### Table of electron affinity, band gap and ionisation energy for films with (101) faces

The 10 films with (101) faces in the table are listed with their electron affinity, band gap and ionisation energy. These were obtained from calculations with HSE06 in VASP. The structures used here are those relaxed with PBEsol.

```
crystal          crystal structure                     film  electron affinity (eV)  band gap (eV)  ionisation energy (eV)
InTe(101)                   I4/mcm                    5.4 Å                     3.9           1.04                   4.926
Li3Mg4AgN4(101)                  –  12 Å, Ag at the surface                     2.7           1.00                   3.665
KLi3Mg4N4(101)                   –   12 Å, K at the surface                     1.4           0.43                   1.820
SnF2(101)                 P4_12_12                    8.6 Å                     2.1           4.39                   6.467
TiO2(101)                 I4_1/amd                   10.5 Å                     4.5           4.02                   8.527
Ge3Se2O4(101)                    –   7 Å, Se at the surface                     4.4           1.44                   5.793
GeO2(101)                        –    7 Å, O at the surface                     4.5           4.11                   8.606
TeO2(101)                 P4_12_12                    4.1 Å                     3.3           3.20                   6.517
InTlTe2(101)                I4/mcm                    5.4 Å                     3.8           1.51                   5.257
KInTe2(101)                 I4/mcm                   11.1 Å                     3.3           1.97                   5.231
```

Crystals with a larger band gap mostly have a higher ionisation energy as well. An exception: SnF2(101), with a larger band gap than TiO2(101) (4.39 eV against 4.02 eV), has an ionisation energy of 6.467 eV, which is lower than the 8.527 eV of TiO2(101). Likewise, KInTe2(101) has a larger band gap than Ge3Se2O4(101) (1.97 eV vs. 1.44 eV) and nevertheless a lower ionisation energy (5.231 eV vs. 5.793 eV). Averaged over the 4 crystals that contain oxygen, the band gap is 3.19 eV. Averaged over the others, it is 1.72 eV. The largest band gap belongs to SnF2(101) (4.39 eV), the smallest band gap to KLi3Mg4N4(101) (0.43 eV).